# Computed band gap and effective hole mass for crystals of four elements

The band gap and effective hole mass of 14 crystals of four elements are given below. Each value is a calculated result. The calculations used MGGAC in VASP. All structures had been relaxed with HSE06 before this step. Not all of these crystals are known to be makeable. Calculations like these cannot decide that. Some exist only on paper.

<table>
<tr><th>crystal</th><th>structure</th><th>band gap (eV)</th><th>hole mass (mₑ)</th></tr>
<tr><td>MgGe2SeS2</td><td>I4/mmm</td><td>0.85</td><td>0.124</td></tr>
<tr><td>MgSn2SeS2</td><td>I4/mmm</td><td>0.76</td><td>0.227</td></tr>
<tr><td>Mg2CdHg2Te5</td><td>C222_1</td><td>1.85</td><td>0.349</td></tr>
<tr><td>YSc2InN4</td><td>P4mm</td><td>1.03</td><td>0.431</td></tr>
<tr><td>MgPb2SeS2</td><td>I4/mmm</td><td>1.63</td><td>0.519</td></tr>
<tr><td>Mg5HgSe2S4</td><td>P3m1</td><td>2.27</td><td>0.604</td></tr>
<tr><td>Sc2AlInN4</td><td>P4mm</td><td>0.89</td><td>0.614</td></tr>
<tr><td>LiAl2AgTe4</td><td>I-4</td><td>2.97</td><td>0.628</td></tr>
<tr><td>AlGa2Ag3S6</td><td>P31m</td><td>1.95</td><td>0.701</td></tr>
<tr><td>Al2GaAg3S6</td><td>P31m</td><td>2.35</td><td>0.749</td></tr>
<tr><td>SrGe2PbO6</td><td>R-3m</td><td>0.83</td><td>1.505</td></tr>
<tr><td>LiAl2AgSe4</td><td>I-4</td><td>3.34</td><td>1.618</td></tr>
<tr><td>LiAl2AgS4</td><td>I-4</td><td>3.64</td><td>1.725</td></tr>
<tr><td>Zn4SiGeO8</td><td>I-4</td><td>3.15</td><td>2.881</td></tr>
</table>

The largest effective hole mass belongs to Zn4SiGeO8, with 2.881 mₑ. The smallest belongs to MgGe2SeS2, with 0.124 mₑ. Crystals with a larger band gap mostly have a larger effective hole mass as well. This is a tendency, not a strict rule. Mg2CdHg2Te5 and SrGe2PbO6 go against this tendency. Mg2CdHg2Te5 has the larger band gap, 1.85 eV against 0.83 eV. Yet its effective hole mass is smaller, 0.349 mₑ against 1.505 mₑ. Consider the 5 crystals that contain magnesium. On average their effective hole mass is 0.365 mₑ. The other crystals average 1.206 mₑ.